**Calculated formation energy and mean nearest-neighbour distance for crystals that contain zinc**

Each row of the table is one of 9 crystals that contain zinc, and the columns give the formation energy and mean nearest-neighbour distance. These numbers were not measured but calculated, with SevenNet-l3i5 in SevenNet.

```
crystal,structure,formation energy (eV/atom),mean nearest-neighbour distance (Å)
Mg3ZnF8,Imm2,-3.268,2.02
MgSc2ZnAl2O8,Imm2,-2.901,1.98
HgZnTe2,P3m1,-0.298,2.74
Zn2CuSnO4,C2/m,-1.077,1.96
CaNdTaZnO6,F-43m,-2.623,2.15
MgZnCd2Te4,P3m1,-0.561,2.79
MgZn2CdTe4,P3m1,-0.562,2.73
ZnCu,CsCl type,-0.091,2.56
MgZn2S3,P3m1,-1.011,2.37
```

The formation energy spans a range from -3.268 eV/atom for Mg3ZnF8 up to -0.091 eV/atom for ZnCu. These are the lowest and highest values in the table. Comparing any two crystals in the table, the one with the higher formation energy will usually have the larger mean nearest-neighbour distance too. This is a general pattern rather than a rule without exceptions. We can see an exception when we compare Zn2CuSnO4 with Mg3ZnF8. Zn2CuSnO4 has the higher formation energy (-1.077 eV/atom against -3.268 eV/atom), and yet its mean nearest-neighbour distance of 1.96 Å is smaller than the 2.02 Å of Mg3ZnF8. Taking the mean formation energy over the 3 crystals that contain tellurium gives -0.474 eV/atom. For the remaining crystals, the mean is -1.829 eV/atom.